### Films that contain antimony: electron affinity, ionisation energy and mean nearest-neighbour distance

PBE calculations performed in Quantum ESPRESSO 7.5 provide the electron affinity, ionisation energy and mean nearest-neighbour distance of the 15 films that contain antimony collected here.

| crystal | crystal structure | film | electron affinity (eV) | ionisation energy (eV) | mean nearest-neighbour distance (Å) |
|---|---|---|---|---|---|
| MgSb2O6(100) | P4_2/mnm | 4.7 Å | 6.3 | 8.042 | 1.9564 |
| In2BiSb(11-20) | – | 7 Å, Bi at the surface | 4.1 | 4.370 | 2.8965 |
| CdSiSbN(11-20) | P3m1 | 3.9 Å | 3.3 | 4.889 | 1.9993 |
| AlGaSbAs(11-20) | P3m1 | 10.6 Å | 3.9 | 4.872 | 2.5377 |
| GaInSbAs(11-20) | R3m | 8.8 Å | 4.0 | 4.725 | 2.6050 |
| GaIn2SbP2(11-20) | P3m1 | 4.3 Å | 3.7 | 5.241 | 2.4836 |
| GaInSb2(11-20) | R3m | 6.8 Å | 4.4 | 4.606 | 2.7342 |
| LaSbSe2O(100) | P4/nmm | 4.1 Å | 4.5 | 5.574 | 2.4683 |
| CaZrSb2(11-20) | R-3m | 4.2 Å | 3.7 | 4.571 | 2.8979 |
| Al2SbP(11-20) | R3m | 4.1 Å | 3.7 | 5.537 | 2.3967 |
| In3SbAsP(100) | – | 9 Å, As at the surface | 4.1 | 4.688 | 2.6501 |
| Al2SbAs(11-20) | P3m1 | 6.3 Å | 4.5 | 5.093 | 2.5139 |
| Ga2SbP(110) | – | 9 Å, P at the surface | 4.6 | 4.875 | 2.4880 |
| In5Sb2As3(100) | Imm2 | 6.8 Å | 4.3 | 4.777 | 2.7107 |
| PbSb2O6(11-20) | P-31m | 5.4 Å | 4.4 | 6.906 | 1.9913 |

Mean nearest-neighbour distance and ionisation energy are negatively correlated in this set: crystals whose mean nearest-neighbour distance is larger mostly have a lower ionisation energy. GaIn2SbP2(11-20) and CdSiSbN(11-20) run counter to this tendency. With 2.4836 Å, GaIn2SbP2(11-20) has a larger mean nearest-neighbour distance than CdSiSbN(11-20) with 1.9993 Å, but a higher ionisation energy: 5.241 eV compared with 4.889 eV. With 2.8979 Å, CaZrSb2(11-20) has the largest mean nearest-neighbour distance of all entries, whereas the mean nearest-neighbour distance of MgSb2O6(100), 1.9564 Å, is the smallest. CdSiSbN(11-20) and PbSb2O6(11-20) have nearly the same mean nearest-neighbour distance (1.9993 Å and 1.9913 Å) but clearly different ionisation energies (4.889 eV and 6.906 eV).